# Band gap, shear modulus and product of resistivity and mean free path across crystals that contain nitrogen

The table lists band gap, shear modulus and product of resistivity and mean free path for 9 crystals that contain nitrogen, calculated with PBEsol in VASP 6.6.1.

```
crystal     structure  band gap (eV)  shear modulus (GPa)  resistivity × mean free path (×10⁻¹⁶ Ω m²)
LaZrN2           R-3m          0.000                  123                                      12.949
WMoN2            Pmm2          0.000                  164                                       6.199
TiNb2N3         P-6m2          0.000                  201                                      20.116
TaWMoN3            R3          0.000                  202                                       7.273
NiN       zinc blende          0.000                   30                                       4.096
Nb2WCN2          Amm2          0.000                  244                                      53.178
TaMo2CN2         P3m1          0.000                  217                                      13.345
Hf2NbCN2         P3m1          0.000                  186                                       9.037
Nb2CN          P4/mmm          0.000                  191                                       5.758
```

At the top of the shear modulus range is Nb2WCN2 with 244 GPa. At the bottom is NiN with 30 GPa. The table shows a tendency for shear modulus to follow product of resistivity and mean free path. Crystals with a larger product of resistivity and mean free path mostly have a higher shear modulus. LaZrN2 and Nb2CN break the pattern. Product of resistivity and mean free path: 12.949 ×10⁻¹⁶ Ω m² for LaZrN2, 5.758 ×10⁻¹⁶ Ω m² for Nb2CN. Shear modulus: 123 GPa for LaZrN2, 191 GPa for Nb2CN, so the shear modulus of LaZrN2 is lower. Mean shear modulus: 210 GPa for the 4 crystals that contain carbon, 144 GPa for the rest.